# Crystals that contain bismuth compared by band gaps

Using GPAW at the PBE level, we computed the band gaps of 6 crystals that contain bismuth. The table collects these results. Keep in mind that the geometries come from a PBE+D3(BJ) relaxation carried out beforehand. The mean atomic mass is included for comparison. It is taken from the formula and does not depend on the calculations. Whether all of these crystals can be made is not something these calculations can show, and some of them exist only on paper.

| crystal | structure | band gap (eV) | mean atomic mass (u) |
|---|---|---|---|
| TaBiPI | P3m1 | 0.00 | 137 |
| BiSbBr6 | C2 | 2.28 | 101 |
| Bi2Sb2Te2Se3S | Pm | 0.53 | 119 |
| Ta2GaBiSe8 | P2 | 0.00 | 106 |
| Bi2Te3 | R-3m | 0.23 | 160 |
| NbBiSe4 | P-6m2 | 0.00 | 103 |

For these crystals, the band gap and the mean atomic mass appear to vary independently of each other.